Calculations with PBEsol+D3(BJ), performed in GPAW, provide the maximum zone-centre phonon frequency without LO shift and density of 7 crystals that contain selenium, which are shown in the table.

| crystal | structure | max. phonon at Γ, no LO shift (cm⁻¹) | density (g/cm³) |
|---|---|---|---|
| BeCdSeS | P3m1 | 530.42 | 4.870 |
| Al2Se2BrCl | Pmm2 | 395.51 | 4.254 |
| Li2Ga2TeSe3 | C2 | 386.58 | 4.547 |
| MgZnSe2 | P-6m2 | 334.54 | 4.601 |
| GaSe | P-6m2 | 319.30 | 5.340 |
| Ga4Te2SeS | P3m1 | 309.09 | 5.349 |
| CdSe | wurtzite | 195.81 | 5.848 |

Of all the entries, CdSe shows the lowest maximum zone-centre phonon frequency without LO shift and BeCdSeS the highest, with values of 195.81 cm⁻¹ and 530.42 cm⁻¹ respectively. As a rule, though not without exceptions, the crystals whose maximum zone-centre phonon frequency without LO shift is higher are those whose density is lower. The comparison of BeCdSeS with Li2Ga2TeSe3 runs against this pattern. Although BeCdSeS has a higher maximum zone-centre phonon frequency without LO shift (530.42 cm⁻¹ versus 386.58 cm⁻¹), its density of 4.870 g/cm³ is higher than that of Li2Ga2TeSe3 (4.547 g/cm³).